**The elastic constant C11 and formation energy of crystals with the Heusler structure that contain molybdenum**

Using PBE calculations run in the unnamed plane-wave code, the elastic constant C11 and formation energy were determined for 6 crystals with the Heusler structure that contain molybdenum. The results are shown below.

| crystal | C11 (GPa) | formation energy (eV/atom) |
|---|---|---|
| TiMn2Mo | 447.1 | -0.22 |
| NbWMo2 | 444.3 | -0.11 |
| TiNbMo2 | 281.4 | -0.09 |
| TiCo2Mo | 258.2 | -0.09 |
| NbNiMo2 | 229.1 | 0.21 |
| Hf2TiMo | 171.8 | 0.05 |

Among all entries, the highest elastic constant C11 is found for TiMn2Mo and the lowest elastic constant C11 for Hf2TiMo, with values of 447.1 GPa and 171.8 GPa respectively. On the whole, the elastic constant C11 runs against the formation energy, with crystals of higher formation energy mostly showing a lower elastic constant C11. A counterexample is provided by NbNiMo2, whose formation energy of 0.21 eV/atom is higher than the 0.05 eV/atom of Hf2TiMo, while its elastic constant C11 of 229.1 GPa is higher than that of Hf2TiMo, which is 171.8 GPa.